### Lattice parameters a for a set of crystals with the rock-salt structure

For 15 crystals with the rock-salt structure, the lattice parameters a were calculated with SevenNet-l3i5 using SevenNet. The results are collected in the following table. Unlike the other columns, the mean atomic mass is not obtained from the calculations but from the composition.

```
crystal  mean atomic mass (u)  a (Å)
TiN                        31   4.25
CoO                        37   4.29
CdO                        64   4.79
GdN                        86   4.99
CuSe                       71   5.13
NbAs                       84   5.26
CdS                        72   5.51
GdP                        94   5.73
CeP                        86   5.80
DyAs                      119   5.83
GdAs                      116   5.89
InSe                       97   5.94
SnSe                       99   6.06
HgTe                      164   6.15
BaS                        85   6.46
```

On the whole, the mean atomic mass is higher where the lattice parameter a is larger, though the tendency is not strict. BaS and DyAs run against this tendency. BaS has the larger lattice parameter a of the two (6.46 Å against 5.83 Å), yet its mean atomic mass is lower (85 u against 119 u).

BaS shows the largest lattice parameter a, 6.46 Å, whereas TiN shows the smallest, 4.25 Å. For GdN 4.99 Å, GdP 5.73 Å, GdAs 5.89 Å, which differ only by one element taken down its group, the lattice parameter a rises from each member to the next.